I ran PBEsol calculations in the unnamed plane-wave code for 15 crystals of four elements, and the table gives their basal-plane phonon-limited resistivity at 300 K and Poisson's ratio.

```
crystal      structure  basal-plane phonon-limited resistivity at 300 K (μΩ cm)  Poisson's ratio
TiNbAlW           P4mm                                                     37.1            0.306
SrZnCuGe2        I-4m2                                                     15.2            0.244
Ta2NbVC2          P3m1                                                     30.9            0.289
ZrHf2WN4          P3m1                                                     88.6            0.293
HfVMoC2            R3m                                                     21.7            0.254
KSrTi2O6        P4/mmm                                                     55.9            0.249
Zr2HfTiN4        I-4m2                                                     18.5            0.247
TiNbAlC          P-6m2                                                     18.7            0.214
Hf2TiC2N          P3m1                                                     13.3            0.198
Zr2HfCN2          P3m1                                                     13.7            0.222
Hf2TiC2N         P-3m1                                                      9.5            0.194
Sc3Al3Ga2Ir      P-62m                                                     33.0            0.221
Ti2VCN2         I4/mmm                                                     18.6            0.226
HfTi2CN2          I4mm                                                     15.4            0.211
Hf2NbAlN4        I-4m2                                                     19.3            0.247
```

The Poisson's ratio is highest for TiNbAlW (0.306) and lowest for Hf2TiC2N (P-3m1) (0.194). Where the basal-plane phonon-limited resistivity at 300 K is higher, the Poisson's ratio is mostly higher too.

An exception to this is Sc3Al3Ga2Ir. Its basal-plane phonon-limited resistivity at 300 K (33.0 μΩ cm) is higher than that of Zr2HfTiN4 (18.5 μΩ cm), yet its Poisson's ratio (0.221) is lower than the 0.247 of Zr2HfTiN4. Crystals that contain carbon (8 of them) average 0.226 in Poisson's ratio, while the others average 0.258. I note that some of these crystals exist only on paper, and the calculations do not tell whether they can be made.